## Calculated mean nearest-neighbour distance and density for crystals that contain bismuth

Table lists 13 crystals that contain bismuth with mean nearest-neighbour distance and density, calculated with LDA in VASP.

```
crystal            mean nearest-neighbour distance (Å)  density (g/cm³)
Ba2BiSbS6 (Fm-3m)                                 2.71             5.06
Al4Ni8Bi3Sb (Cm)                                  2.45             9.38
BiI (C2/m)                                        3.06             7.40
ScBi (rock salt)                                  2.94             8.29
PbBi (R-3m)                                       3.18            10.73
Bi4TeSO4 (Cmmm)                                   2.50             9.59
LaSc2BiO6 (P-3m1)                                 2.10             6.20
La2TiBiO6 (Fm-3m)                                 2.15             7.44
AgBiO2 (C2/m)                                     2.04             8.37
BiSb6 (C2/m)                                      3.05             7.69
Ag3Bi (P-6m2)                                     2.85            11.19
K2TaBiS6 (P4/mmm)                                 2.65             4.38
Lu2GaBiO6 (P-6m2)                                 2.09             8.85
```

Of all entries, Ag3Bi has the highest density and K2TaBiS6 the lowest (11.19 g/cm³ and 4.38 g/cm³). Density versus mean nearest-neighbour distance: no discernible pattern.